Table of formation energy and longitudinal speed of sound for crystals of space group Cmmm that contain germanium

For 15 crystals of space group Cmmm that contain germanium, the formation energy and longitudinal speed of sound were calculated with PBEsol in the unnamed plane-wave code. The results follow.

<table>
<tr><th>crystal</th><th>formation energy (eV/atom)</th><th>longitudinal speed of sound (km/s)</th></tr>
<tr><td>Mn3Cd2Re3Ge4</td><td>0.2318</td><td>4.920</td></tr>
<tr><td>MnCd2Re5Ge4</td><td>0.3363</td><td>4.906</td></tr>
<tr><td>Pd2Ru3Si3Ge2</td><td>-0.3926</td><td>5.707</td></tr>
<tr><td>Zr3GeO8</td><td>-2.9659</td><td>7.919</td></tr>
<tr><td>SiGeSn2O8</td><td>-1.9133</td><td>7.819</td></tr>
<tr><td>Ta2SiGe</td><td>-0.2184</td><td>4.931</td></tr>
<tr><td>Hf2SiGeO8</td><td>-2.7684</td><td>7.255</td></tr>
<tr><td>NbWSi2Ge2</td><td>-0.3467</td><td>6.618</td></tr>
<tr><td>HfGeO4</td><td>-2.5590</td><td>6.890</td></tr>
<tr><td>Mo2SiGe</td><td>0.0093</td><td>5.793</td></tr>
<tr><td>VMoGe4</td><td>-0.2343</td><td>6.356</td></tr>
<tr><td>GeSnO4</td><td>-1.6966</td><td>7.321</td></tr>
<tr><td>TaWSi2Ge2</td><td>-0.3011</td><td>6.167</td></tr>
<tr><td>WMoSi2Ge2</td><td>-0.3045</td><td>6.797</td></tr>
<tr><td>ZrGeO4</td><td>-2.5175</td><td>7.982</td></tr>
</table>

A higher longitudinal speed of sound generally goes with a lower formation energy. An exception is VMoGe4. With a higher longitudinal speed of sound than Pd2Ru3Si3Ge2 (6.356 km/s and 5.707 km/s), it has the higher formation energy (-0.2343 eV/atom and -0.3926 eV/atom). SiGeSn2O8 and Hf2SiGeO8 form a further exception. Although SiGeSn2O8 has a higher longitudinal speed of sound (7.819 km/s, compared with 7.255 km/s for Hf2SiGeO8), its formation energy is higher: -1.9133 eV/atom, compared with -2.7684 eV/atom. For the 6 entries that contain oxygen, the mean formation energy comes to -2.4035 eV/atom. For the rest it is -0.1356 eV/atom. The highest formation energy in the table belongs to MnCd2Re5Ge4 (0.3363 eV/atom), the lowest to Zr3GeO8 (-2.9659 eV/atom). With almost equal longitudinal speeds of sound, 6.890 km/s for HfGeO4 and 6.797 km/s for WMoSi2Ge2, the two crystals still differ markedly in formation energy: -2.5590 eV/atom against -0.3045 eV/atom.